Results for crystals of space group C2/m: minimum direct gaps

The table below lists the minimum direct gaps of 14 crystals of space group C2/m, as calculated with LDA in GPAW. Structural relaxation was carried out in advance with r2SCAN+D3(BJ), not with the method used for the values reported here. The values of mean atomic mass were taken from the formulas and are not outputs of the calculations.

```
crystal    minimum direct gap (eV)  mean atomic mass (u)
AlCl3                        5.216                    33
YCl3                         4.332                    49
ZnPS3                        2.277                    39
O                            1.218                    16
Sb2S3                        1.024                    68
HfSn3S8                      0.779                    66
TeBr                         0.703                   104
ZrHf4Se10                    0.675                   106
TeCl                         0.674                    82
TeI                          0.615                   127
ZrSeS                        0.607                    67
InCuBr4                      0.387                    83
GeSn2Se6                     0.257                    87
GeAs                         0.230                    74
```

A tendency is apparent: where the minimum direct gap is larger, the mean atomic mass is usually lower. This does not hold for ZrHf4Se10 and GeAs. The minimum direct gap is 0.675 eV for ZrHf4Se10 and 0.230 eV for GeAs, whereas the mean atomic mass is 106 u for ZrHf4Se10 and 74 u for GeAs, so that the mean atomic mass of ZrHf4Se10 is higher. Of the crystals in the table, AlCl3 has the largest minimum direct gap, at 5.216 eV, and GeAs has the smallest, at 0.230 eV. TeI and ZrSeS have almost equal minimum direct gaps, 0.615 eV and 0.607 eV. Their mean atomic masses, however, are clearly different: 127 u and 67 u. Averaged over the 3 crystals that contain chlorine, the minimum direct gap is 3.407 eV. For the others, the average is 0.797 eV.